Sheets that contain sulfur: minimum direct gap and energy above the bulk

Calculated quantities: minimum direct gap and energy above the bulk. Set: 19 sheets that contain sulfur. Method: PBE+D3(BJ). Program: GPAW.

| crystal | form | minimum direct gap (eV) | energy above the bulk (J/m²) |
|---|---|---|---|
| Ga8Se5S3 | 2 layers | 1.729 | 0.30 |
| GeS2 | single layer | 1.649 | 0.31 |
| Bi2SeS2 | 2 layers | 0.610 | 0.37 |
| TiSn2Se2S4 | single layer | 0.641 | 0.37 |
| Bi2Sb2TeSe4S | single layer | 1.113 | 0.40 |
| Bi2Sb2Te2Se3S | single layer | 1.280 | 0.40 |
| PtSn2Se4S2 | 2 layers | 0.906 | 0.41 |
| Zr2Se3S3 | 2 layers | 0.339 | 0.42 |
| Hf2Se3S3 | single layer | 0.481 | 0.42 |
| ZrHf2Se4S2 | 2 layers | 0.634 | 0.44 |
| Hf2Se3S | 2 layers | 0.541 | 0.44 |
| ZrHfSe2S2 | 3 layers | 0.512 | 0.44 |
| ZrHfTiS6 | 2 layers | 1.091 | 0.45 |
| Zr2TiSe3S3 | 2 layers | 0.652 | 0.48 |
| HfPtSe3S | 4 layers | 0.832 | 0.51 |
| W2Mo2Se3S5 | single layer | 1.697 | 0.55 |
| Mo2Se3S | single layer | 1.556 | 0.55 |
| Mo2SeS3 | 4 layers | 0.560 | 0.59 |
| W2TeS3 | 2 layers | 0.771 | 0.65 |

- The largest value of energy above the bulk is found for W2TeS3, the smallest for Ga8Se5S3. The two values are 0.65 J/m² and 0.30 J/m².
- Sorting the entries by energy above the bulk does not produce any recognizable order in minimum direct gap.
- The 3 crystals that contain molybdenum have a mean energy above the bulk of 0.56 J/m². The others have a mean of 0.43 J/m².